# Density, band gap and lattice parameter a of crystals of space group R32

For 11 crystals of space group R32, the density, band gap and lattice parameter a were calculated with LAK. The program used was VASP. The table below shows the results.

| crystal | density (g/cm³) | band gap (eV) | a (Å) |
|---|---|---|---|
| LuYAl2O6 | 6.76 | 6.0 | 5.27 |
| LaYAl2O6 | 5.83 | 5.2 | 5.35 |
| SrZrAl2O6 | 5.24 | 4.0 | 5.29 |
| BaZrAl2O6 | 5.67 | 3.5 | 5.38 |
| ZrAl2PbO6 | 6.95 | 2.6 | 5.33 |
| SrSc2TiO6 | 4.11 | 2.3 | 5.61 |
| SrTiGa2O6 | 5.44 | 2.1 | 5.40 |
| SrTiAl2O6 | 4.62 | 2.0 | 5.22 |
| Mg5Pb | 3.84 | 0.0 | 5.59 |
| Ta2VN3 | 12.14 | 0.0 | 5.04 |
| VW2N3 | 12.97 | 0.0 | 4.92 |

In general, the lattice parameter a is smaller where the density is higher, although there are exceptions. Compare LaYAl2O6 and SrTiAl2O6. LaYAl2O6 has the higher density, 5.83 g/cm³ against 4.62 g/cm³. Its lattice parameter a, however, is larger: 5.35 Å against 5.22 Å.